# A table of crystals of three elements with their band gaps

Calculations with PBEsol in the unnamed plane-wave code give the band gaps for the 10 crystals of three elements in the table below. The mean atomic mass column is read off the formula of each crystal and was not calculated.

| crystal | structure | band gap (eV) | mean atomic mass (u) |
|---|---|---|---|
| K4InP2 | R-3m | 0.00 | 47.59 |
| Mn3GeN | Pm-3m | 0.00 | 50.29 |
| MgAl2S4 | R-3m | 1.93 | 29.50 |
| GaAlAs2 | Pc | 0.77 | 61.64 |
| Ga7ReAs8 | P1 | 0.00 | 79.60 |
| YFeS2 | I222 | 0.00 | 52.22 |
| ZnCo3C | Pm-3m | 0.00 | 50.84 |
| NaOH | Pbcm | 3.41 | 13.33 |
| SrSO4 | F-43m | 3.90 | 30.61 |
| LaPO4 | P6_222 | 4.99 | 38.98 |

Crystals with a higher mean atomic mass mostly have a smaller band gap. One exception: GaAlAs2 has a higher mean atomic mass than K4InP2 (61.64 u against 47.59 u), while its band gap is larger (0.77 eV against 0.00 eV).